# Crystals of space group R3m, calculated minimum direct gap and mean nearest-neighbour distance

Below are minimum direct gap and mean nearest-neighbour distance of 9 crystals of space group R3m. All values were calculated with rev-vdW-DF2 in CP2K.

| crystal | minimum direct gap (eV) | mean nearest-neighbour distance (Å) |
|---|---|---|
| ScZnInO4 | 1.7 | 2.0490 |
| B2PN | 1.5 | 1.6965 |
| B2SbP | 1.4 | 2.0444 |
| TiSiC2 | 1.4 | 1.9368 |
| PtSO | 1.3 | 2.2197 |
| HgPb4Te4Se | 0.8 | 3.1576 |
| Ge4SnTe4Se | 0.7 | 2.8849 |
| Al7Sb3As4 | 0.5 | 2.5346 |
| GeBiSbTe4 | 0.4 | 3.0629 |

Minimum direct gap spans from 0.4 eV for GeBiSbTe4 to 1.7 eV for ScZnInO4. On the whole, minimum direct gap runs against mean nearest-neighbour distance: the larger the mean nearest-neighbour distance, the smaller the minimum direct gap, with exceptions. Compare ScZnInO4 and TiSiC2. ScZnInO4 has a larger mean nearest-neighbour distance (2.0490 Å vs 1.9368 Å), but its minimum direct gap is larger: 1.7 eV vs 1.4 eV. A further exception is HgPb4Te4Se versus Al7Sb3As4. Despite the larger mean nearest-neighbour distance of HgPb4Te4Se, 3.1576 Å against 2.5346 Å, its minimum direct gap is larger, 0.8 eV against 0.5 eV.

Some of these crystals exist only on paper, and calculations of this kind do not show which ones can be made.